Calculated density, maximum zone-centre phonon frequency without LO shift and longitudinal speed of sound for crystals that contain hafnium

Below are the density, maximum zone-centre phonon frequency without LO shift and longitudinal speed of sound for 10 crystals that contain hafnium, calculated with PET-OMat-S as implemented in UPET.

| crystal | structure | density (g/cm³) | max. phonon at Γ, no LO shift (cm⁻¹) | longitudinal speed of sound (km/s) |
|---|---|---|---|---|
| HfNbCN | I4_1md | 10.57 | 609.17 | 6.620 |
| Hf2Nb2VN5 | I4/mmm | 10.06 | 633.30 | 6.558 |
| Hf3Ga3Mo2 | P6_3/mcm | 11.01 | 256.70 | 4.632 |
| HfTa3C4 | Pm-3m | 13.88 | 631.12 | 6.216 |
| HfCo2Si | P4/mmm | 10.41 | 335.65 | 5.088 |
| HfVO4 | P-42_1m | 7.07 | 775.71 | 7.037 |
| HfSiGe | F222 | 9.04 | 317.07 | 5.106 |
| Mg2ZrHfS6 | R3 | 4.00 | 348.16 | 5.300 |
| HfCoRuSi2 | Cmme | 9.04 | 498.64 | 5.716 |
| Hf3VB4 | Pm | 10.87 | 716.49 | 6.138 |

Looking at the longitudinal speed of sound, the extremes are HfVO4 at 7.037 km/s and Hf3Ga3Mo2 at 4.632 km/s. On the whole, a higher maximum zone-centre phonon frequency without LO shift goes along with a higher longitudinal speed of sound in this set. This does not hold for Hf3VB4 and HfNbCN: the maximum zone-centre phonon frequency without LO shift of Hf3VB4 is higher (716.49 cm⁻¹ compared with 609.17 cm⁻¹), but its longitudinal speed of sound is lower, 6.138 km/s against 6.620 km/s. Splitting the table, the 3 crystals that contain vanadium come to a mean longitudinal speed of sound of 6.578 km/s, and the others to 5.525 km/s.